# Calculated effective electron mass and band gap of crystals of four elements

Calculated values of effective electron mass and band gap follow for 9 crystals of four elements. Method: WC. Program: GPAW. Relaxation of the structures was done first, with HSE06. Unlike the other columns, mean atomic mass follows from the formula alone.

<table>
<tr><th>crystal</th><th>mean atomic mass (u)</th><th>electron mass (mₑ)</th><th>band gap (eV)</th></tr>
<tr><td>Al2CuAuSe4 (I-4)</td><td>79</td><td>0.08</td><td>0.5</td></tr>
<tr><td>Mg2ZnCdSe4 (I-42m)</td><td>68</td><td>0.13</td><td>1.5</td></tr>
<tr><td>Nb2Co2SiGe (P-4m2)</td><td>67</td><td>0.23</td><td>0.9</td></tr>
<tr><td>ZnCdSi2As4 (I-4)</td><td>67</td><td>0.06</td><td>0.7</td></tr>
<tr><td>Cd2SiSnP4 (I-4)</td><td>62</td><td>0.10</td><td>1.1</td></tr>
<tr><td>Ba2AlGa3O8 (P3)</td><td>46</td><td>0.38</td><td>3.3</td></tr>
<tr><td>Ca2SiSnP4 (I-4)</td><td>44</td><td>0.60</td><td>1.3</td></tr>
<tr><td>BaAlGaO4 (P6_3)</td><td>43</td><td>0.40</td><td>3.6</td></tr>
<tr><td>Ba2Al3GaO8 (P3)</td><td>40</td><td>0.42</td><td>3.8</td></tr>
</table>

On the whole, the effective electron mass is smaller where the mean atomic mass is higher. Mg2ZnCdSe4 and ZnCdSi2As4 are an exception. The mean atomic mass of Mg2ZnCdSe4, 68 u, exceeds that of ZnCdSi2As4, 67 u, yet the effective electron mass of Mg2ZnCdSe4 is larger: 0.13 mₑ against 0.06 mₑ.

The 3 crystals that contain cadmium have a mean effective electron mass of 0.10 mₑ. The others average 0.35 mₑ. At the top of the range in effective electron mass stands Ca2SiSnP4, with 0.60 mₑ. At the bottom stands ZnCdSi2As4, with 0.06 mₑ.